Maximum shift of a host atom and defect formation energy of point defects in crystals that contain sulfur

For 11 point defects in crystals that contain sulfur, the table reports maximum shift of a host atom and defect formation energy as obtained from calculations with PET-OMat-S+D3(BJ). These calculations were carried out in UPET 0.3.1.

| crystal | crystal structure | defect | max. shift of a host atom (Å) | defect formation energy (eV) |
|---|---|---|---|---|
| Ga4SeS3 | P3m1 | Se-on-S antisite (site 1 of 3), cell of 32 atoms | 0.03 | 0.3 |
| WSeS | P-6m2 | S vacancy (site 2 of 2), cell of 35 atoms | 0.06 | 3.8 |
| Ga4Te2SeS | P3m1 | Se-on-Te antisite (site 3 of 4), cell of 48 atoms | 0.10 | -0.6 |
| LuHS | P4/nmm | S vacancy, cell of 23 atoms | 0.14 | 4.5 |
| TiSnSeS3 | P3m1 | Sn-on-Ti antisite, cell of 24 atoms | 0.18 | 2.8 |
| SbSBr | Pnma | S-on-Br antisite, cell of 24 atoms | 0.26 | 1.5 |
| CsGaS2 | C2/c | Cs vacancy, cell of 31 atoms | 0.30 | 3.4 |
| Sb2TeSeS | R3m | S-on-Sb antisite (6-fold site), cell of 35 atoms | 0.30 | 1.7 |
| Sn3SeS5 | P3m1 | S-on-Sn antisite (site 1 of 3), cell of 36 atoms | 0.34 | 2.8 |
| Cd4TeSeS2 | R3m | Te vacancy, cell of 31 atoms | 0.69 | 1.8 |
| Sn4SeS7 | Pm | S vacancy (site 7 of 7), cell of 23 atoms | 0.71 | 1.7 |

The maximum shift of a host atom and the defect formation energy do not appear to be related in any clear way in these data. The S vacancy in Sn4SeS7 shows the largest maximum shift of a host atom in the table, with 0.71 Å. The Se-on-S antisite in Ga4SeS3 lies at the other end, with 0.03 Å. Each defect is taken as neutral. Its energy is defined for atoms exchanged with the pure elements.